Crystals of space group P-4m2: calculated band gaps

The band gaps of 8 crystals of space group P-4m2 were calculated with PBEsol+SOC in GPAW, and the results are collected in the following table. The calculations were done on structures relaxed beforehand with a separate method, PBEsol. Only the mean atomic mass does not stem from the calculations, since the formula already determines it.

| crystal | band gap (eV) | mean atomic mass (u) |
|---|---|---|
| AlBAs2 | 0.453 | 46.9 |
| CsKMgS2 | 1.983 | 52.1 |
| Ga2SbN | 0.000 | 68.8 |
| CsKMgSe2 | 1.419 | 70.9 |
| Ga2SbP | 0.000 | 73.0 |
| MgZnTe2 | 1.222 | 86.2 |
| InBSb2 | 0.000 | 92.3 |
| MgCdTe2 | 1.118 | 98.0 |

Sorting the crystals by mean atomic mass leaves the band gap scattered, so within this table the two are not clearly related. The 4 crystals that contain magnesium have a mean band gap of 1.435 eV, while the others average 0.113 eV.